**Calculated density, volume per atom and formation energy of crystals that contain gold**

The following table gives calculated density, volume per atom and formation energy for 8 crystals that contain gold. The calculations used PBEsol as implemented in VASP 6.6.1. Mean atomic masses in the table follow from the formulas and are not outputs of the calculations.

```
crystal,structure,mean atomic mass (u),density (g/cm³),volume per atom (Å³),formation energy (eV/atom)
CaAuP,half-Heusler,89.34,6.920,21.440,-0.623
Ca3Au,Pnma,79.30,4.177,31.527,-0.468
AuPd2Sn,Ama2,132.13,13.304,16.492,-0.370
Hf3TiZnAu,Cm,140.95,12.642,18.513,-0.307
AlNi2AuSb2,R3m,97.48,9.238,17.522,-0.259
LiAuIr,Imma,132.04,12.763,17.180,0.003
Au4Pt,R-3m,196.59,19.739,16.538,0.008
TlAuAs2,P4/mmm,137.80,10.326,22.160,0.178
```

- On the whole, the formation energy increases with the mean atomic mass, though the trend admits exceptions.
- AuPd2Sn has a higher mean atomic mass than AlNi2AuSb2 (132.13 u against 97.48 u), yet its formation energy is lower, at -0.370 eV/atom against -0.259 eV/atom.
- Likewise, Hf3TiZnAu and LiAuIr do not follow the pattern. With 140.95 u, Hf3TiZnAu has the higher mean atomic mass of the two, compared with 132.04 u for LiAuIr, yet the formation energy of Hf3TiZnAu (-0.307 eV/atom) is lower than that of LiAuIr (0.003 eV/atom).
- The mean atomic mass hardly distinguishes AuPd2Sn from LiAuIr, at 132.13 u and 132.04 u, whereas the formation energy differs clearly: -0.370 eV/atom against 0.003 eV/atom.